Table of density, volume per atom and formation energy for crystals that contain germanium

We calculate the density, volume per atom and formation energy of 16 crystals that contain germanium with PBEsol, using VASP, and collect the results in the table below. The mean atomic mass needs no calculation, since the formula fixes it.

```
crystal	density (g/cm³)	volume per atom (Å³)	formation energy (eV/atom)	mean atomic mass (u)
GeSn2Pb4C (P-4m2)	7.711	30.979	0.6803	143.86
Ge2Sn3Pb (Imm2)	6.218	31.538	0.1112	118.10
In2GeTe4 (R-3m)	6.852	28.135	-0.0692	116.10
YRe2GeC (Cmcm)	11.420	15.877	-0.2918	109.19
ZrTaGe2 (P4/mmm)	9.335	18.564	-0.3663	104.36
ZrHf3Si2Ge2 (Pm)	9.933	17.305	-0.8372	103.52
Ta3Si2Ge4 (C2)	10.715	15.318	-0.3837	98.84
TaWSi2Ge2 (C2)	10.644	14.722	-0.2152	94.37
Ca2Cd6SiGe (P4mm)	6.179	22.986	-0.1698	85.53
MnFe2PtGe2 (P3m1)	10.687	13.129	-0.1304	84.49
Co3PtGe4 (Pm)	10.126	13.578	-0.3551	82.80
Ru2SiGe (P-3m1)	9.722	12.933	-0.4941	75.71
SiGe7 (P3m1)	4.978	22.368	0.0130	67.06
ZrVCo6Ge5 (P-6m2)	8.691	12.623	-0.3716	66.07
Cd2SiGeO6 (R3)	6.416	10.909	-1.8260	42.15
Ge2SiN4 (R3m)	5.796	9.388	-0.4516	32.77
```

The volume per atom ranges from 9.388 Å³ for Ge2SiN4 to 31.538 Å³ for Ge2Sn3Pb. In most cases, a higher mean atomic mass goes together with a larger volume per atom. Compare TaWSi2Ge2 with SiGe7: TaWSi2Ge2 has the higher mean atomic mass, 94.37 u against 67.06 u, while its volume per atom of 14.722 Å³ is smaller than the 22.368 Å³ of SiGe7. We see the same break for YRe2GeC compared with Ca2Cd6SiGe. The mean atomic mass of YRe2GeC is higher, at 109.19 u against 85.53 u for Ca2Cd6SiGe, while its volume per atom is smaller, at 15.877 Å³ against 22.986 Å³.